This table holds calculated formation energy and effective hole mass for 13 crystals that contain beryllium. The calculations were done in GPAW at the LDA level.

| crystal | structure | formation energy (eV/atom) | hole mass (mₑ) |
|---|---|---|---|
| Be2AsI | P3m1 | -0.2418 | 0.41 |
| BeGaAgS3 | P-1 | -0.6521 | 1.33 |
| BeHgS2 | P3m1 | -0.6011 | 0.36 |
| Be6TeSe5 | Cm | -0.7308 | 0.34 |
| LiBeAs | P4/nmm | -0.5098 | 0.28 |
| ZnBeTeSe | P3m1 | -0.5329 | 0.32 |
| ZnBeS2 | P3m1 | -1.0102 | 0.54 |
| BeCdSeS | P3m1 | -0.7223 | 0.44 |
| Zn3BeS4 | P3m1 | -0.9496 | 0.47 |
| ZnBeCdTe3 | P3m1 | -0.3211 | 0.25 |
| Zn2BeS3 | Imm2 | -0.9960 | 0.44 |
| Be6Te5Se | Cm | -0.4299 | 0.29 |
| Be2SiSnN4 | Ama2 | -0.9509 | 0.67 |

The largest effective hole mass in the table belongs to BeGaAgS3, at 1.33 mₑ. The smallest belongs to ZnBeCdTe3, at 0.25 mₑ. As a rule, the formation energy is lower where the effective hole mass is larger, though the rule is not strict. The tendency does not hold for BeGaAgS3 and Zn2BeS3. With 1.33 mₑ against 0.44 mₑ, BeGaAgS3 has the larger effective hole mass, but with -0.6521 eV/atom against -0.9960 eV/atom, its formation energy is higher. If we separate the 4 crystals that contain tellurium from the rest, their mean effective hole mass is 0.30 mₑ, against 0.55 mₑ for the rest.